## Calculated density, mean nearest-neighbour distance and formation energy for crystals that contain tantalum

The following table gives calculated values of density, mean nearest-neighbour distance and formation energy for 10 crystals that contain tantalum. All calculations used MACE-MPA-0 and were run in MACE.

| crystal | structure | density (g/cm³) | mean nearest-neighbour distance (Å) | formation energy (eV/atom) |
|---|---|---|---|---|
| Ta5VN6 | P-6 | 13.2 | 2.053 | -0.98 |
| Ta2AlC | P6_3/mmc | 11.6 | 2.345 | -0.57 |
| TaW3Si5 | Cm | 11.1 | 2.556 | -0.24 |
| TaNb3N4 | R-3m | 9.7 | 2.205 | -0.93 |
| Ta2GeSnC2 | P3m1 | 9.5 | 2.166 | 0.27 |
| TaBiO4 | Cmmm | 8.6 | 2.058 | -2.29 |
| Ta3SnS6 | P6_3/mcm | 6.6 | 2.527 | -1.03 |
| TaSi8SnC10 | Pm | 4.7 | 1.923 | -0.05 |
| TaNbV2S8 | Immm | 4.6 | 2.360 | -0.82 |
| Ta3NbS10 | Pmm2 | 4.6 | 2.369 | -0.62 |

The highest formation energy in the table belongs to Ta2GeSnC2, with 0.27 eV/atom. The lowest belongs to TaBiO4, with -2.29 eV/atom. Plotting the mean nearest-neighbour distance against the formation energy for these entries gives no recognizable trend.